Computed Young's modulus, volume per atom and bulk modulus for crystals of space group Pc

What follows are the calculated Young's modulus, volume per atom and bulk modulus of 10 crystals of space group Pc. The method was PET-MAD-S 1.6, and the program was UPET 0.3.1.

<table>
<tr><th>crystal</th><th>Young's modulus (GPa)</th><th>volume per atom (Å³)</th><th>bulk modulus (GPa)</th></tr>
<tr><td>HfNbO4</td><td>249</td><td>11.210</td><td>222.92</td></tr>
<tr><td>Zn2SiGeN4</td><td>281</td><td>10.795</td><td>190.46</td></tr>
<tr><td>TaNbW2Si6Ge2</td><td>342</td><td>14.292</td><td>168.37</td></tr>
<tr><td>TaNbAs2</td><td>230</td><td>17.471</td><td>157.34</td></tr>
<tr><td>Ru2SnSeS2</td><td>199</td><td>17.902</td><td>119.86</td></tr>
<tr><td>ZrWS4</td><td>101</td><td>19.113</td><td>107.78</td></tr>
<tr><td>HfTiS4</td><td>119</td><td>18.552</td><td>100.52</td></tr>
<tr><td>Al2CuAgSe4</td><td>59</td><td>23.070</td><td>60.15</td></tr>
<tr><td>ZnCd2HgTe2Se2</td><td>44</td><td>30.365</td><td>44.42</td></tr>
<tr><td>GeSeS</td><td>37</td><td>26.165</td><td>22.56</td></tr>
</table>

As a rule, the volume per atom is smaller where the Young's modulus is higher. TaNbW2Si6Ge2 and HfNbO4 break the pattern. The Young's modulus of TaNbW2Si6Ge2, 342 GPa, is higher than the 249 GPa of HfNbO4. Even so, its volume per atom is larger: 14.292 Å³ against 11.210 Å³. Among the crystals, 3 contain niobium. Their mean Young's modulus is 274 GPa, compared with 120 GPa for the others.